# Computed ionisation energy, band gap and electron affinity in films with (110) faces

Here are the ionisation energy, band gap and electron affinity I got for 13 films with (110) faces. All values were calculated in VASP 6.6.1 with r2SCAN. The crystal structures had been relaxed with PBEsol before these calculations.

| crystal | crystal structure | film | ionisation energy (eV) | band gap (eV) | electron affinity (eV) |
|---|---|---|---|---|---|
| Lu2Si2O7(110) | C2/m | 10.6 Å | 6.93 | 4.71 | 2.2 |
| NaBr(110) | rock salt | 4.2 Å | 6.50 | 4.69 | 1.8 |
| AgGaS2(110) | I-42d | 12.0 Å | 6.18 | 2.05 | 4.1 |
| AlN(110) | zinc blende | 18.6 Å | 5.89 | 3.32 | 2.6 |
| Al5As2P3(110) | – | 10 Å, As at the surface | 5.76 | 1.12 | 4.6 |
| Mg2Cd3O5(110) | – | 9 Å, Mg at the surface | 5.61 | 1.33 | 4.3 |
| ZnO(110) | rock salt | 9.1 Å | 5.26 | 0.46 | 4.8 |
| PbTe(110) | rock salt | 11.5 Å | 4.62 | 0.45 | 4.2 |
| Pb2SeS(110) | P4/mmm | 6.0 Å | 4.49 | 1.78 | 2.7 |
| GeSnTe2(110) | P4/mmm | 12.2 Å | 4.14 | 0.33 | 3.8 |
| ScAlN2(110) | P4/mmm | 6.4 Å | 3.71 | 1.73 | 2.0 |
| CaH2(110) | fluorite | 5.7 Å | 3.35 | 1.87 | 1.5 |
| CsKS(110) | half-Heusler | 13.7 Å | 3.32 | 2.19 | 1.1 |

There was a general tendency for a larger electron affinity to go with a smaller band gap. One exception was Lu2Si2O7(110): its electron affinity was larger than that of CaH2(110) (2.2 eV against 1.5 eV), yet its band gap was larger (4.71 eV against 1.87 eV). The smallest electron affinity belonged to CsKS(110) (1.1 eV) and the largest electron affinity to ZnO(110) (4.8 eV).